# Point defects in crystals that contain sulfur: distance to the site's neighbours and substitution energy

Here are the distance to the site's neighbours and substitution energy for 10 point defects in crystals that contain sulfur. All values were calculated with MACE-MPA-0+D3(BJ), using MACE 0.3.16.

```
crystal     crystal structure                                                                defect  mean distance to neighbours (Å)  substitution energy (eV)
ZnS                  wurtzite                                             V-doped, cell of 48 atoms                            2.314                     0.988
VAg3Se3S                  R3m                                             P-doped, cell of 32 atoms                            2.348                     1.373
WS2                  P6_3/mmc  Cl-doped, +2.4% biaxial strain in the (0001) plane, cell of 24 atoms                            2.483                     0.556
GaIn3Se2S2               P3m1    Zn-doped, −3% biaxial strain in the (0001) plane, cell of 32 atoms                            2.500                     0.721
PtS2                CdI2 type  Cl-doped, −0.8% biaxial strain in the (0001) plane, cell of 27 atoms                            2.527                     0.427
HfS2                CdI2 type                                            Zn-doped, cell of 27 atoms                            2.555                     4.929
As2S3                  P2_1/c                                            Cd-doped, cell of 40 atoms                            2.570                    -0.032
SnSeS                    P3m1                                             P-doped, cell of 27 atoms                            2.600                     1.717
Zn6TeSe3S2                 Pm                                            Cl-doped, cell of 24 atoms                            2.608                     0.093
Sn2SeS3                  P3m1                                            Sb-doped, cell of 24 atoms                            2.891                     1.412
```

The distance to the site's neighbours does not follow the substitution energy in any obvious pattern here.

These are neutral defects, and the energies count atoms as exchanged with the pure elements.